**Table of crystals that contain hafnium with their maximum zone-centre phonon frequency without LO shift, mean nearest-neighbour distance and density**

For 9 crystals that contain hafnium, the table gives maximum zone-centre phonon frequency without LO shift, mean nearest-neighbour distance and density. Everything in it was computed with MACE-MPA-0 in MACE 0.3.16.

```
crystal	max. phonon at Γ, no LO shift (cm⁻¹)	mean nearest-neighbour distance (Å)	density (g/cm³)
Ba2ZrHfP4 (P4mm)	362	2.68	4.8
HfCo6Si3Ge3 (P-6m2)	405	2.40	8.4
HfTa2SiC2 (P-3m1)	531	2.30	12.1
ZrHf5N6 (C2/m)	487	2.25	12.6
BaZrHfSnO6 (I-4)	747	2.22	7.1
Hf3NbN4 (P4/mmm)	492	2.22	12.3
Ba2CaHf3O9 (Amm2)	776	2.20	7.6
HfSn3O8 (R-3)	653	2.10	8.0
HfSi3C4 (P3m1)	778	1.93	5.4
```

There is a general tendency for the mean nearest-neighbour distance to be smaller where the maximum zone-centre phonon frequency without LO shift is higher, with some exceptions. It doesn't hold for HfTa2SiC2 and ZrHf5N6. With 531 cm⁻¹ against 487 cm⁻¹, HfTa2SiC2 has the higher maximum zone-centre phonon frequency without LO shift of the two, yet its mean nearest-neighbour distance (2.30 Å) is larger than that of ZrHf5N6 (2.25 Å). The highest maximum zone-centre phonon frequency without LO shift here belongs to HfSi3C4, at 778 cm⁻¹. The lowest maximum zone-centre phonon frequency without LO shift belongs to Ba2ZrHfP4, at 362 cm⁻¹. The mean maximum zone-centre phonon frequency without LO shift is 725 cm⁻¹ among the 3 crystals that contain oxygen and 509 cm⁻¹ among the remaining ones.

Calculations of this kind can't show whether all of these crystals can be made. A few of them exist only on paper so far.